## Data brief: lattice parameter a and effective hole mass of crystals with the spinel structure

The lattice parameter a and effective hole mass of 17 crystals with the spinel structure were computed at the PBEsol level with VASP 6.6.1. The table below gives the results.

| crystal | a (Å) | hole mass (mₑ) |
|---|---|---|
| ZnGa2S4 | 10.091 | 0.67 |
| Rb2MoO4 | 10.264 | 2.96 |
| CaCr2O4 | 8.647 | 2.91 |
| Na2WO4 | 9.122 | 4.53 |
| Lu2CdSe4 | 11.449 | 0.28 |
| Al2CdSe4 | 10.822 | 0.53 |
| Lu2ZnS4 | 10.683 | 0.42 |
| MgSc2Se4 | 11.097 | 0.40 |
| Mg2GeO4 | 8.261 | 0.89 |
| K2MoO4 | 9.899 | 2.91 |
| Ga2CdO4 | 8.637 | 1.47 |
| MgAl2S4 | 10.152 | 0.80 |
| ZnCo2S4 | 9.483 | 1.98 |
| Y2CdSe4 | 11.620 | 0.32 |
| ZrHf2N4 | 9.015 | 0.60 |
| Ag2WO4 | 9.268 | 2.21 |
| Al2CdS4 | 10.253 | 0.65 |

Crystals with a larger lattice parameter a mostly had a smaller effective hole mass. Rb2MoO4 (lattice parameter a 10.264 Å, effective hole mass 2.96 mₑ) and ZrHf2N4 (lattice parameter a 9.015 Å, effective hole mass 0.60 mₑ) did not fit: the crystal with the larger lattice parameter a had the larger effective hole mass. Of all entries, Y2CdSe4 gave the largest lattice parameter a (11.620 Å) and Mg2GeO4 the smallest (8.261 Å).